The table lists mean nearest-neighbour distance and work function for 10 films with (001) faces, calculated with PBE in Quantum ESPRESSO.

```
crystal        crystal structure                     film  mean nearest-neighbour distance (Å)  work function (eV)
SiC(001)               rock salt                   16.2 Å                                 2.02               4.591
HfC(001)               rock salt                   20.9 Å                                 2.29               4.082
Ni3Si2Ge(001)               Pmmn                    9.5 Å                                 2.32               4.071
Ni2Cu3(001)                 C2/m                   12.0 Å                                 2.47               4.529
AlPt(001)                  P2_13                    9.8 Å                                 2.56               4.510
Al3Ag(001)                  C2/m                    9.9 Å                                 2.70               4.106
CuAgSn(001)               I4/mmm                    6.4 Å                                 2.73               4.003
Pd2Pt(001)                I4/mmm                   11.9 Å                                 2.78               5.076
TeSe2(001)                     –  10 Å, Se at the surface                                 2.79               5.500
In(001)                      fcc                    7.2 Å                                 3.35               4.040
```

Here the work function and the mean nearest-neighbour distance are not clearly related. HfC(001) and In(001) have nearly the same work function (4.082 eV, 4.040 eV) but clearly different mean nearest-neighbour distances (2.29 Å, 3.35 Å).